## Calculated maximum atomic spin moment and work function of single layers

This page gathers maximum atomic spin moment and work function for 20 single layers. None of these numbers are measured. They come from PBEsol calculations run in VASP 6.6.1.

```
crystal,max. spin moment of an atom (μB),work function (eV)
TiPS4,0.33,4.98
CuBr2,0.41,6.12
ReW2MoSe4S4,0.43,3.84
CoRuCl6,0.68,6.00
IrMoS4,0.74,4.84
TiCl3,0.82,5.10
Zr3VS8,0.94,5.82
Hf2VSnS8,0.98,5.90
Ti2VSnSe4S4,1.03,5.58
MnTe,1.61,4.22
CrNiO4,1.81,7.18
FeNiO4,1.85,7.32
VF3,1.90,5.69
MnFeTe2,2.08,4.40
CoPtBr4,2.17,4.94
Cd2FeO6,2.24,7.84
VCrI6,2.98,5.23
CrGeTe3,2.99,4.54
MnAlP2S6,3.78,4.05
MnFeCl4,4.40,5.47
```

Knowing the work function of one of these crystals tells you little about its maximum atomic spin moment. Cd2FeO6 comes out on top in work function, at 7.84 eV, while ReW2MoSe4S4 sits at the bottom with 3.84 eV. Taking only the 3 crystals that contain oxygen, the mean work function comes to 7.45 eV. The rest of the table gives 5.10 eV. The work function of TiPS4 (4.98 eV) is very close to that of CoPtBr4 (4.94 eV). Their maximum atomic spin moment, 0.33 μB and 2.17 μB, is clearly different.